# Values of ionisation energy and electron affinity for a set of films that contain bismuth

Each row of the table is one of 8 films that contain bismuth. The ionisation energy and electron affinity are given for each. The calculations used PBE+D3 and were run in CP2K 2026.2. All structures had already been relaxed with PBEsol. The calculations here used those structures.

```
crystal           crystal structure                     film  ionisation energy (eV)  electron affinity (eV)
AlGaBi2(11-20)                 P3m1                    6.7 Å                    4.48                   4.385
LaBiSe2O(100)                P4/nmm                    8.2 Å                    4.86                   4.127
BiF3(010)                      Pnma                    7.2 Å                    8.54                   4.121
Bi4Te3(11-20)                  R-3m                    8.9 Å                    4.06                   3.944
Cd2Ge2BiAs3(110)                  –   8 Å, Bi at the surface                    4.29                   3.913
In3BiSb2(10-10)                   –  12 Å, Bi at the surface                    4.06                   3.618
Ba2Ag2BiP(11-20)              P-6m2                    9.4 Å                    3.53                   2.945
Sr2Bi(100)                   I4/mmm                    5.0 Å                    2.16                   1.897
```

- Now compare ionisation energy and electron affinity. Crystals with a higher ionisation energy mostly have a larger electron affinity as well. This is a tendency, not a strict rule.
- Here is a case that breaks the rule. BiF3(010) has an ionisation energy of 8.54 eV, AlGaBi2(11-20) one of 4.48 eV. So the ionisation energy is higher for BiF3(010). Its electron affinity is 4.121 eV, though, and that is smaller than 4.385 eV for AlGaBi2(11-20).
- Which crystal has the highest ionisation energy? It is BiF3(010), at 8.54 eV. The lowest belongs to Sr2Bi(100), at 2.16 eV.